Crystals with the rock-salt structure: lattice parameters a

11 crystals with the rock-salt structure with their lattice parameters a, calculated with PBE in VASP. Mean atomic mass follows from the formula, not from the calculations.

```
crystal	mean atomic mass (u)	a (Å)
SiC	20	4.059
CaLi	24	6.369
KCl	37	6.382
KBr	60	6.716
KI	83	7.188
EuS	92	5.838
WS	108	4.957
HgS	116	5.577
NdTe	136	6.364
PtBr	137	5.468
LaAu	168	6.253
```

Lattice parameter a is largest for KI (7.188 Å) and smallest for SiC (4.059 Å). In this table, lattice parameter a does not follow mean atomic mass in any clear way. 3 crystals contain potassium. Their mean lattice parameter a is 6.762 Å, that of the others 5.611 Å.